The degree of spin polarisation near the Fermi level, maximum atomic spin moment and density of states near the Fermi level given here for 9 crystals of four elements are calculated values (vdW-DF, SIESTA). Structural relaxation was carried out beforehand with PBEsol. Mean atomic masses were computed from the formula of each crystal and are not results of the calculations.

```json
[
  {"crystal": "MnFeSeS (R3m)", "degree of spin polarisation (%)": 57.52, "mean atomic mass (u)": 55.5, "max. spin moment of an atom (μB)": 3.66, "DOS within 0.2 eV of the Fermi level (states/eV per atom)": 0.444},
  {"crystal": "MnFeCo3Ni3 (Pmm2)", "degree of spin polarisation (%)": 3.96, "mean atomic mass (u)": 58.0, "max. spin moment of an atom (μB)": 2.55, "DOS within 0.2 eV of the Fermi level (states/eV per atom)": 1.185},
  {"crystal": "AlCoCuRu (P4mm)", "degree of spin polarisation (%)": 35.22, "mean atomic mass (u)": 62.6, "max. spin moment of an atom (μB)": 0.91, "DOS within 0.2 eV of the Fermi level (states/eV per atom)": 1.227},
  {"crystal": "Fe4CoNi2Pt (P4/mmm)", "degree of spin polarisation (%)": 34.33, "mean atomic mass (u)": 74.3, "max. spin moment of an atom (μB)": 2.64, "DOS within 0.2 eV of the Fermi level (states/eV per atom)": 0.856},
  {"crystal": "MnFeNi3Pd3 (Pmm2)", "degree of spin polarisation (%)": 44.90, "mean atomic mass (u)": 75.8, "max. spin moment of an atom (μB)": 3.56, "DOS within 0.2 eV of the Fermi level (states/eV per atom)": 0.694},
  {"crystal": "TiCrCo2Sb2 (R3m)", "degree of spin polarisation (%)": 99.82, "mean atomic mass (u)": 76.9, "max. spin moment of an atom (μB)": 2.46, "DOS within 0.2 eV of the Fermi level (states/eV per atom)": 0.515},
  {"crystal": "FeCoNiPt (Pmmm)", "degree of spin polarisation (%)": 42.65, "mean atomic mass (u)": 92.1, "max. spin moment of an atom (μB)": 2.82, "DOS within 0.2 eV of the Fermi level (states/eV per atom)": 0.706},
  {"crystal": "CoNi2PtRu4 (P4/mmm)", "degree of spin polarisation (%)": 8.70, "mean atomic mass (u)": 97.0, "max. spin moment of an atom (μB)": 1.16, "DOS within 0.2 eV of the Fermi level (states/eV per atom)": 1.423},
  {"crystal": "MnInNiAu (F-43m)", "degree of spin polarisation (%)": 31.26, "mean atomic mass (u)": 106.4, "max. spin moment of an atom (μB)": 3.69, "DOS within 0.2 eV of the Fermi level (states/eV per atom)": 0.570}
]
```

With some exceptions, the crystals with a higher degree of spin polarisation near the Fermi level are those with a lower density of states near the Fermi level. Compared with MnInNiAu, AlCoCuRu has a higher degree of spin polarisation near the Fermi level (35.22 % against 31.26 %) and nevertheless a higher density of states near the Fermi level (1.227 states/eV per atom against 0.570 states/eV per atom). For the 6 crystals that contain cobalt, the mean density of states near the Fermi level is 0.985 states/eV per atom. For the remaining crystals it is 0.569 states/eV per atom.